## Density, bulk modulus and Young's modulus for a set of crystals of space group Im-3m

This section collects density, bulk modulus and Young's modulus for 7 crystals of space group Im-3m. The values are results of MACE-MPA-0 calculations carried out with MACE.

| crystal | density (g/cm³) | bulk modulus (GPa) | Young's modulus (GPa) |
|---|---|---|---|
| Ca12Si3SnO4 | 2.82 | 55.4 | 93 |
| Li4Mg3Hg | 3.25 | 24.1 | 37 |
| Al12Ag3Au | 5.29 | 81.3 | 25 |
| Al4Ni3Cu | 5.89 | 163.3 | 170 |
| V7Rh | 7.09 | 201.3 | 162 |
| Mn3Fe5 | 8.24 | 107.7 | 197 |
| Zn3Ni12Ge | 8.83 | 163.7 | 175 |

At the upper end of the bulk modulus column stands V7Rh with 201.3 GPa. At the lower end stands Li4Mg3Hg with 24.1 GPa. There is a general tendency for the density to be higher in crystals whose bulk modulus is higher. An exception is found in Ca12Si3SnO4 and Li4Mg3Hg. The bulk modulus is 55.4 GPa for Ca12Si3SnO4 and 24.1 GPa for Li4Mg3Hg, so Ca12Si3SnO4 has the higher bulk modulus, while its density, 2.82 g/cm³, is lower than that of Li4Mg3Hg, 3.25 g/cm³. A similar bulk modulus does not imply a similar density here. For Al4Ni3Cu the bulk modulus is 163.3 GPa and the density 5.89 g/cm³, for Zn3Ni12Ge the bulk modulus is 163.7 GPa and the density 8.83 g/cm³.